## Calculated densities of states near the Fermi level for crystals of four elements

The following table gives densities of states near the Fermi level for 10 crystals of four elements, as calculated by CP2K at the PBE level. All structures had been relaxed beforehand using PBE+D3(BJ). The mean atomic mass listed for each crystal follows directly from its formula.

| crystal | DOS within 0.2 eV of the Fermi level (states/eV per atom) | mean atomic mass (u) |
|---|---|---|
| Sc2TeSeO (R3m) | 0.16 | 62.50 |
| TiPtSe2S2 (P3m1) | 0.34 | 77.50 |
| NbVSnS6 (Cm) | 0.39 | 50.55 |
| VBiAs2Cl2 (Pm) | 0.46 | 80.11 |
| NbMoBr2N2 (P-6m2) | 0.52 | 62.78 |
| LiNbNCl (P-6m2) | 0.54 | 37.33 |
| VSnSe2S2 (P-6m2) | 0.55 | 65.29 |
| TaMoN2Cl2 (P-6m2) | 0.68 | 62.64 |
| TiTaTeS3 (P3m1) | 0.73 | 75.43 |
| NbReSeS3 (P3m1) | 0.76 | 75.71 |

Density of states near the Fermi level and mean atomic mass show no clear relation in this table. Density of states near the Fermi level ranges from 0.16 states/eV per atom for Sc2TeSeO to 0.76 states/eV per atom for NbReSeS3.